For 13 point defects in crystals that contain sulfur I calculated the defect formation energy, outward shift of the neighbours, maximum shift of a host atom and maximum gap near the Fermi level with PBE+D3(BJ), using VASP. The results are in the table below.

```
crystal     crystal structure                                                                               defect  defect formation energy (eV)  mean outward shift of neighbours (Å)  max. shift of a host atom (Å)  max. gap near the Fermi level (eV)
HfS2                CdI2 type               Hf vacancy, +1.5% biaxial strain in the (0001) plane, cell of 26 atoms                          7.22                                   0.0                           0.79                               1.167
Hf3SeS5                  P31m                                            S vacancy (site 1 of 2), cell of 26 atoms                          3.96                                   0.3                           0.31                               1.107
As2S3                    C2/m                                           As vacancy (6-fold site), cell of 29 atoms                          2.31                                   0.0                           0.43                               0.994
Al2SeS                  P-6m2                                                         Se vacancy, cell of 31 atoms                          3.06                                  -0.3                           0.27                               0.824
WSeS                    P-6m2                                     S-on-Se antisite (site 1 of 2), cell of 36 atoms                         -0.63                                   0.0                           0.03                               0.645
Zr2Hf3S10               P-3m1                                           Hf vacancy (site 2 of 2), cell of 44 atoms                          7.33                                  -0.3                           0.95                               0.628
W4SeS7                     Cm                                            S vacancy (site 5 of 7), cell of 23 atoms                          3.44                                   0.0                           0.06                               0.559
W2Mo2Se3S5                 Pm                           Se-on-Mo antisite (next to 5 S and 1 Se), cell of 24 atoms                          5.96                                   0.1                           0.13                               0.500
W3MoS8                  P-6m2                                            S vacancy (site 2 of 4), cell of 47 atoms                          3.45                                   0.0                           0.05                               0.416
MoSeS                   P-6m2                                    Se-on-Mo antisite (next to 6 S), cell of 24 atoms                          5.77                                   0.1                           0.13                               0.366
ZrHf2Se3S3               P3m1                                           Hf vacancy (site 2 of 2), cell of 35 atoms                          6.47                                   0.2                           1.06                               0.348
MoS2                      R3m  S vacancy (site 1 of 2), +1.5% biaxial strain in the (0001) plane, cell of 35 atoms                          1.84                                   0.0                           0.08                               0.266
Mo2SeS3                  P3m1                                                         Se vacancy, cell of 23 atoms                          2.74                                   0.0                           0.06                               0.231
```

Crystals with a larger maximum shift of a host atom mostly have a higher defect formation energy as well, though not in every case. The As vacancy in As2S3 does not fit the trend. Compared with the S vacancy in W3MoS8, its maximum shift of a host atom is larger (0.43 Å against 0.05 Å), while its defect formation energy is lower (2.31 eV against 3.45 eV).

The defects are neutral, and their energies are for atoms exchanged with the pure elements.